Results for nitrogen-doped crystals (distance to the site's neighbours and density of states near the Fermi level)

What follows are calculated distance to the site's neighbours and density of states near the Fermi level for 11 nitrogen-doped crystals. I did the calculations in VASP at the r2SCAN level.

| crystal | crystal structure | defect | mean distance to neighbours (Å) | DOS within 0.4 eV of the Fermi level (states/eV per atom) |
|---|---|---|---|---|
| Hf2TlC | P6_3/mmc | N-doped, cell of 32 atoms | 2.26 | 0.25 |
| ZrHf2C2 | R-3m | N-doped, cell of 35 atoms | 2.30 | 0.46 |
| Rh3Pb2S2 | R-3m | N-doped, cell of 28 atoms | 2.01 | 0.46 |
| TiNb3Al2C2 | P3m1 | N-doped, cell of 32 atoms | 2.15 | 0.35 |
| TiH2 | fluorite | N-doped, cell of 24 atoms | 1.92 | 0.39 |
| Mo2C | Pbcn | N-doped, cell of 24 atoms | 2.11 | 0.57 |
| La3AlO | Pm-3m | N-doped, cell of 40 atoms | 2.50 | 0.59 |
| HfTaB2 | P4/mmm | N-doped, cell of 32 atoms | 2.29 | 0.29 |
| Hf2TiC3 | I4/mmm | N-doped, cell of 30 atoms | 2.28 | 0.14 |
| HfIrRu2O8 | Immm | N-doped, cell of 24 atoms | 1.98 | 0.55 |
| HfTa3C4 | Pm-3m | N-doped, cell of 32 atoms | 2.30 | 0.30 |

The density of states near the Fermi level ranges from 0.14 states/eV per atom for N-doped Hf2TiC3 up to 0.59 states/eV per atom for N-doped La3AlO. In this table, density of states near the Fermi level does not follow distance to the site's neighbours in any consistent direction. N-doped ZrHf2C2 and N-doped Hf2TiC3 have nearly the same distance to the site's neighbours (2.30 Å and 2.28 Å), but their densities of states near the Fermi level differ clearly: 0.46 states/eV per atom and 0.14 states/eV per atom. Among the 3 crystals that contain titanium, the mean density of states near the Fermi level is 0.29 states/eV per atom, compared with 0.43 states/eV per atom for the remaining ones.